# Results for crystals of space group Cmm2 that contain oxygen: band gaps

For this part of the work we calculated the band gaps of 14 crystals of space group Cmm2 that contain oxygen, using LAK as implemented in VASP 6.6.1, and the results are collected in the table below. Before these calculations, the crystal structures had been relaxed with r2SCAN. We list the mean atomic mass only for reference, since it follows from the chemical formula and not from the calculations.

```
crystal     mean atomic mass (u)  band gap (eV)
TaNbW2O8                   64.13           0.00
TaVIr2O8                   62.03           0.43
TaVW2O8                    60.63           0.00
Sr2Ca2As2O                 60.18           1.76
Hf2TaVO8                   59.74           0.91
Ba3Ti2SnO9                 51.36           2.99
TaFeO4                     50.13           1.44
TiVW2O8                    49.54           0.00
Ba3ZrTi2O9                 49.53           2.79
TaVRu2O8                   46.84           0.00
Nb2VWO8                    45.72           0.00
TaNb2VO8                   45.47           0.00
V2WO8                      37.61           1.35
V2MoO8                     29.62           1.40
```

TaFeO4 and Ba3ZrTi2O9 have almost the same mean atomic mass (50.13 u and 49.53 u), yet their band gap differs clearly, at 1.44 eV and 2.79 eV. Within this set, the band gap does not follow the mean atomic mass in any recognisable way. If we group together the 9 crystals that contain vanadium, their mean band gap comes to 0.45 eV, while the other crystals average 1.80 eV.